Substitution energy, change in volume per atom, density of states near the Fermi level and distance to the site's neighbours in cadmium-doped crystals, calculated values

Calculated data: substitution energy, change in volume per atom, density of states near the Fermi level and distance to the site's neighbours of 17 cadmium-doped crystals. Method: HSE06. Program: unnamed code.

| crystal | crystal structure | defect | substitution energy (eV) | change in volume (%) | DOS within 0.4 eV of the Fermi level (states/eV per atom) | mean distance to neighbours (Å) |
|---|---|---|---|---|---|---|
| TaC | rock salt | Cd-doped, cell of 54 atoms | 5.398 | 0.8 | 0.2 | 2.328 |
| NbN | WC type | Cd-doped, cell of 36 atoms | 6.020 | 0.9 | 0.1 | 2.365 |
| MnB2 | P6/mmm | Cd-doped, cell of 24 atoms | 3.896 | 7.5 | 0.2 | 2.469 |
| TiAl5Ru6 | Cmmm | Cd-doped, cell of 36 atoms | 3.365 | 1.3 | 0.6 | 2.658 |
| TiSi | Pnma | Cd-doped, cell of 32 atoms | 2.950 | 2.2 | 0.3 | 2.683 |
| Sc2AlSi2 | P4/mbm | Cd-doped, cell of 30 atoms | 0.427 | 1.2 | 0.3 | 2.685 |
| AlPd | P2_13 | Cd-doped, cell of 32 atoms | 1.690 | 1.5 | 0.3 | 2.723 |
| PtSi | Pnma | Cd-doped, cell of 32 atoms | 0.333 | 1.4 | 0.2 | 2.749 |
| AlAs | NiAs type | Cd-doped, cell of 48 atoms | 1.366 | 1.2 | 0.2 | 2.757 |
| CuAu | P4/mmm | Cd-doped, cell of 32 atoms | 0.083 | 0.6 | 0.2 | 2.791 |
| In3Pd2 | P-3m1 | Cd-doped, cell of 30 atoms | 0.254 | 0.1 | 0.2 | 2.796 |
| AlPt3 | Cu3Au type | Cd-doped, cell of 32 atoms | 2.368 | 1.2 | 0.5 | 2.811 |
| AlCu | C2/m | Cd-doped, cell of 30 atoms | 0.511 | 1.4 | 0.2 | 2.814 |
| InPd3 | I4/mmm | Cd-doped, cell of 32 atoms | 0.917 | 0.0 | 0.3 | 2.843 |
| ZrAg5 | P4/mmm | Cd-doped, cell of 24 atoms | -0.243 | 0.6 | 0.4 | 3.007 |
| In2Ag | I4/mcm | Cd-doped, cell of 24 atoms | 0.279 | 1.4 | 0.3 | 3.015 |
| Nb2GaC | P6_3/mmc | Cd-doped, cell of 32 atoms | 1.133 | 1.2 | 0.3 | 3.018 |

Cd-doped Nb2GaC has the largest distance to the site's neighbours in the table, 3.018 Å. Cd-doped TaC has the smallest distance to the site's neighbours, 2.328 Å. Substitution energy and distance to the site's neighbours tend to move in opposite directions. Where the substitution energy is higher, the distance to the site's neighbours is mostly smaller. Compare Cd-doped Nb2GaC with Cd-doped CuAu. Cd-doped Nb2GaC has the higher substitution energy (1.133 eV against 0.083 eV), but its distance to the site's neighbours is larger (3.018 Å against 2.791 Å). Cd-doped AlPt3 and Cd-doped Sc2AlSi2 do not follow the trend either. The substitution energy of Cd-doped AlPt3 (2.368 eV) is higher than that of Cd-doped Sc2AlSi2 (0.427 eV), but the distance to the site's neighbours of Cd-doped AlPt3 (2.811 Å) is larger than the distance to the site's neighbours of Cd-doped Sc2AlSi2 (2.685 Å). Split the table by whether the crystals contain indium. The 3 that do have a mean distance to the site's neighbours of 2.885 Å. The others average 2.704 Å. Neutral defects only. Atoms added or removed come from or go to the pure elements.